# Calculated values of change in volume per atom, distance to the site's neighbours and substitution energy for point defects in crystals that contain aluminium

The table below lists the change in volume per atom, distance to the site's neighbours and substitution energy of 9 point defects in crystals that contain aluminium, which I calculated with PET-OMat-S in UPET 0.3.1.

| crystal | crystal structure | defect | change in volume (%) | mean distance to neighbours (Å) | substitution energy (eV) |
|---|---|---|---|---|---|
| CsAl3 | I-4m2 | Pb-doped, cell of 24 atoms | 3.009 | 2.85 | -0.1 |
| Al2Ga2InAs5 | R3m | S-doped, cell of 30 atoms | 0.093 | 2.59 | -0.1 |
| CaAl2 | cubic Laves | Cd-doped, cell of 48 atoms | 0.616 | 2.89 | 0.2 |
| AlGaIn2As2P2 | Fmm2 | Sn-doped, cell of 32 atoms | 1.847 | 2.62 | 1.2 |
| Al10WMo | P312 | Cd-doped, cell of 48 atoms | 0.878 | 2.84 | 1.4 |
| Al2GaInN4 | P-42m | Zn-doped, +1% biaxial strain in the (001) plane, cell of 32 atoms | 0.619 | 2.08 | 1.7 |
| GaAl3N4 | Cm | Cd-doped, cell of 32 atoms | 2.609 | 2.19 | 3.5 |
| AlP | zinc blende | W-doped, cell of 54 atoms | 0.084 | 2.38 | 3.6 |
| Al5Ga2InN8 | P-42m | Sn-doped, cell of 32 atoms | 2.365 | 2.06 | 3.9 |

I obtain the largest change in volume per atom for Pb-doped CsAl3, with 3.009 %, and the smallest for W-doped AlP, with 0.084 %. For these crystals, knowing the distance to the site's neighbours says little about the change in volume per atom.

The defect energies are for neutral defects, taking the pure elements as the source and sink of exchanged atoms.